**Films that contain nitrogen: density of states near the Fermi level and surface energy**

The following table gives calculated values for the density of states near the Fermi level and surface energy of 6 films that contain nitrogen. All values come from r2SCAN+D3(BJ) calculations performed in the unnamed plane-wave code.

```
crystal	crystal structure	film	DOS within 0.2 eV of the Fermi level (states/eV per atom)	surface energy (J/m²)
WMoN2(10-10)	P-3m1	9.8 Å	0.371	2.55
Sc2VN3(10-10)	P-3m1	8.0 Å	0.411	3.00
Sr2N(11-20)	R-3m	9.5 Å	0.350	0.78
TiMoN(110)	I4_1md	4.4 Å	0.871	3.34
Ti6NO2(11-20)	P-31m	7.7 Å	1.220	3.24
NbN(11-20)	NiAs type	9.0 Å	0.313	3.35
```

No clear relation between the density of states near the Fermi level and the surface energy appears in this table. The extremes of the surface energy in this set are NbN(11-20), at 3.35 J/m², and Sr2N(11-20), at 0.78 J/m², the former being the highest and the latter the lowest.